Let's look at 11 point defects in crystals that contain aluminium. We use the unnamed code with r2SCAN to calculate their change in volume per atom, density of states near the Fermi level and distance to the site's neighbours, and the table sums them up.

```
crystal	crystal structure	defect	change in volume (%)	DOS within 0.4 eV of the Fermi level (states/eV per atom)	mean distance to neighbours (Å)
ZrHfAl4C5	R3m	Cl-doped, cell of 33 atoms	2.9	0.101	2.673
Al4SbP3	R3m	Fe-doped, cell of 32 atoms	-0.5	0.125	2.383
TaAlCo2	Heusler	W-doped, cell of 32 atoms	-0.4	0.188	2.534
Al3Ir	P6_3/mmc	1.85% Ga	0.0	0.191	2.757
Al5Mo	R-3c	Ta-doped, cell of 48 atoms	0.6	0.225	2.795
AlPd	CsCl type	Ni-doped, cell of 32 atoms	-1.0	0.327	2.568
Ti5Al2C3	R-3m	11.1% N	-0.6	0.329	2.116
TiAl3	I4/mmm	8.33% In	3.0	0.365	2.904
AlNi	CsCl type	3.12% Hf	1.2	0.427	2.551
AlRu	CsCl type	6.25% As	1.0	0.565	2.728
AlNi7	Fm-3m	Zn-doped, cell of 32 atoms	-0.1	0.982	2.481
```

Change in volume per atom and distance to the site's neighbours tend to move together here: a larger change in volume per atom usually comes with a larger distance to the site's neighbours. Cl-doped ZrHfAl4C5 breaks this: its change in volume per atom is 2.9 % against 0.6 % for Ta-doped Al5Mo, so it has the larger change in volume per atom, yet its distance to the site's neighbours of 2.673 Å is smaller than the 2.795 Å of Ta-doped Al5Mo. The distance to the site's neighbours runs from 2.116 Å for Ti5Al2C3 with 11.1% N up to 2.904 Å for TiAl3 with 8.33% In.